# Formation energy, volume per atom and band gap of crystals that contain aluminium

Calculated values of formation energy, volume per atom and band gap for 17 crystals that contain aluminium follow. Method: WC, program: SIESTA 5.4.2.

| crystal | structure | formation energy (eV/atom) | volume per atom (Å³) | band gap (eV) |
|---|---|---|---|---|
| Ti3AlN | Pm-3m | −1.129 | 13.8 | 0.00 |
| Li3AlGa2S3O3 | P1 | −1.638 | 13.1 | 2.29 |
| Ti2AlC | R-3m | −0.747 | 13.8 | 0.00 |
| AlCuSe2 | Pmn2_1 | −0.497 | 22.0 | 0.00 |
| LaAlGe | P4/nmm | −0.534 | 22.5 | 0.00 |
| Sc4AlGa3N8 | Cm | −1.456 | 10.3 | 0.74 |
| AlGa7Ag4 | Amm2 | 0.028 | 19.2 | 0.00 |
| Al5W | P6_322 | −0.158 | 15.2 | 0.00 |
| LiAlO2 | P4_12_12 | −2.761 | 10.6 | 4.51 |
| GaAlP2 | Cm | −0.499 | 20.6 | 1.47 |
| Al2Ga3InP6 | P3m1 | −0.401 | 21.5 | 0.95 |
| ScAlIn2O6 | R3 | −2.574 | 11.5 | 2.66 |
| AlGa3As3P | Cm | −0.382 | 22.6 | 0.90 |
| HfAl3 | I4/mmm | −0.414 | 16.8 | 0.00 |
| AlCuNF | P3m1 | −1.385 | 11.7 | 0.87 |
| AlIn3P4 | R3m | −0.276 | 24.4 | 1.01 |
| AlBSbAs | Pm | 0.160 | 21.0 | 0.00 |

Of all entries, AlBSbAs reaches the highest formation energy (0.160 eV/atom), while LiAlO2 has the lowest (−2.761 eV/atom). Where the volume per atom is larger, the formation energy is usually higher too. Compare LaAlGe with Al5W: volume per atom 22.5 Å³ and 15.2 Å³, formation energy −0.534 eV/atom and −0.158 eV/atom. Here the larger volume per atom comes with the lower formation energy.